Formation energy, volume per atom and density of states near the Fermi level of crystals that contain tantalum

Here are 12 crystals that contain tantalum with their formation energy, volume per atom and density of states near the Fermi level. The values come from rSCAN calculations run in VASP 6.6.1.

```
crystal  structure  formation energy (eV/atom)  volume per atom (Å³)  DOS within 0.2 eV of the Fermi level (states/eV per atom)
TaNbRu2     P4/mmm                      -0.321                  15.9                                                        0.8
Ta2NbP3      P-3m1                      -0.562                  16.2                                                        0.6
Ta2NbC3      P-3m1                      -0.704                  11.2                                                        0.3
TaCrC2      P4/mmm                      -0.350                  10.3                                                        0.2
TaSn2B        P3m1                       0.508                  20.9                                                        0.2
Ta6AlSb       Pm-3                      -0.145                  17.9                                                        1.1
TaW2N3         R32                      -0.614                  10.3                                                        0.4
TaC      rock salt                      -0.743                  11.1                                                        0.3
HfTa         P-3m1                       0.259                  20.1                                                        1.4
TiTa2W     Heusler                      -0.007                  17.0                                                        1.4
TaWSb2       P-6m2                       0.394                  20.3                                                        0.7
TaNbC2      P4/mmm                      -0.679                  11.2                                                        0.3
```

Volume per atom and formation energy tend to move together here. The crystals with a larger volume per atom mostly show a higher formation energy. This does not hold for Ta2NbC3 and TaCrC2, though: the volume per atom of Ta2NbC3 is larger (11.2 Å³ compared with 10.3 Å³), yet its formation energy is lower than that of TaCrC2 (-0.704 eV/atom compared with -0.350 eV/atom).